**Oxygen vacancies: gap between filled and empty levels and defect formation energy**

The 18 oxygen vacancies in the table are listed with their gap between filled and empty levels and defect formation energy. These were obtained from calculations with PBEsol in VASP 6.6.1.

```
crystal     crystal structure                                                                                        defect  gap between filled and empty levels (eV)  defect formation energy (eV)
MgZnO2                     Cm  O vacancy (next to 1 Mg and 3 Zn), +3% biaxial strain in the (11-20) plane, cell of 31 atoms                                      1.99                         4.360
Ca2Ti2MnO8               C2/m                                                    O vacancy (next to 2 Ti), cell of 25 atoms                                      0.00                         5.694
K2TaNbO6                   Pm                                                     O vacancy (site 1 of 5), cell of 29 atoms                                      0.00                         5.766
ScGa3O6                    Cm                                           O vacancy (next to 1 Ga and 2 Sc), cell of 29 atoms                                      2.15                         4.850
V2Mn2O7                  C2/m                                                     O vacancy (3-fold site), cell of 32 atoms                                      0.00                         4.518
Ta2O5                    Pbam                                                     O vacancy (site 3 of 3), cell of 27 atoms                                      0.93                         6.363
CdO               zinc blende                                                                   O vacancy, cell of 31 atoms                                      1.08                         2.357
Na2SeO4                  Fddd                                                                   O vacancy, cell of 27 atoms                                      3.04                         1.344
AlIn2Cu3O6               C2/m                                           O vacancy (next to 1 Al and 1 Cu), cell of 35 atoms                                      1.32                         3.992
AgO                    I4_1/a                                                                   O vacancy, cell of 31 atoms                                      0.00                         1.022
SiO2                    I-42d                                                                   O vacancy, cell of 23 atoms                                      5.50                         5.193
BaO2                   I4/mmm                                                                   O vacancy, cell of 23 atoms                                      2.22                        -2.192
PbGeO3                   C2/m                                                    O vacancy (next to 2 Ge), cell of 29 atoms                                      0.39                         3.815
HfO2                 I4_1/amd                                                                   O vacancy, cell of 29 atoms                                      1.27                         1.357
Ag2CO3                 P2_1/m                                                     O vacancy (3-fold site), cell of 35 atoms                                      0.88                         3.828
La2Ti2O7               Cmc2_1                                                     O vacancy (site 1 of 7), cell of 43 atoms                                      0.00                         5.397
MgSiO3                   C2/m                                                    O vacancy (next to 1 Si), cell of 29 atoms                                      3.32                         5.849
SnSiO4                   P2_1                                                     O vacancy (site 2 of 4), cell of 23 atoms                                      2.83                         3.507
```

The O vacancy in K2TaNbO6 and the O vacancy in MgSiO3 have nearly the same defect formation energy (5.766 eV and 5.849 eV) but clearly different values of gap between filled and empty levels (0.00 eV and 3.32 eV). Between the defect formation energy and the gap between filled and empty levels there is no clear relation in this data. For the 3 crystals that contain silicon, the gap between filled and empty levels averages 3.88 eV, compared with 1.02 eV for all others.

Defect energies are for neutral defects, with atoms exchanged with the pure elements.